In the table I have put together the degree of spin polarisation near the Fermi level and mean nearest-neighbour distance of 16 crystals that contain manganese. I calculated every value myself in VASP at the PBE level.

<table>
<tr><th>crystal</th><th>structure</th><th>degree of spin polarisation (%)</th><th>mean nearest-neighbour distance (Å)</th></tr>
<tr><td>Mn3ZnTe4</td><td>P-3m1</td><td>2</td><td>2.856</td></tr>
<tr><td>Sr2MnReSb4</td><td>I-4m2</td><td>10</td><td>2.957</td></tr>
<tr><td>TiMnSb2</td><td>P-3m1</td><td>12</td><td>2.750</td></tr>
<tr><td>MnPdAs</td><td>P-62m</td><td>12</td><td>2.571</td></tr>
<tr><td>MnFeSn4</td><td>I422</td><td>18</td><td>2.774</td></tr>
<tr><td>MnSb4</td><td>C2/m</td><td>22</td><td>2.642</td></tr>
<tr><td>MnRuSn4</td><td>I422</td><td>24</td><td>2.808</td></tr>
<tr><td>MnNi3Pt4</td><td>P4mm</td><td>33</td><td>2.614</td></tr>
<tr><td>Li2MnSn</td><td>Heusler</td><td>44</td><td>2.784</td></tr>
<tr><td>Li2MnFeO4</td><td>I-4m2</td><td>44</td><td>2.004</td></tr>
<tr><td>MnFeNi5Pd</td><td>Amm2</td><td>46</td><td>2.500</td></tr>
<tr><td>MnFe3Co2Pd2</td><td>P4mm</td><td>48</td><td>2.543</td></tr>
<tr><td>MnFe2Co</td><td>Pmmm</td><td>54</td><td>2.452</td></tr>
<tr><td>PrMn2Ge2C</td><td>P4/mmm</td><td>59</td><td>2.276</td></tr>
<tr><td>MnCrO4</td><td>Cmmm</td><td>78</td><td>1.897</td></tr>
<tr><td>Cs2NaMnF6</td><td>Fm-3m</td><td>100</td><td>2.258</td></tr>
</table>

When I compared the mean nearest-neighbour distance with the degree of spin polarisation near the Fermi level, a larger mean nearest-neighbour distance was most of the time linked to a lower degree of spin polarisation near the Fermi level. I noticed at least one case that does not fit. With 2.784 Å, the mean nearest-neighbour distance of Li2MnSn is larger than the 2.571 Å of MnPdAs, but the degree of spin polarisation near the Fermi level of Li2MnSn is higher, at 44 % against 12 %. I found the largest mean nearest-neighbour distance for Sr2MnReSb4, at 2.957 Å, while the smallest belongs to MnCrO4, at 1.897 Å.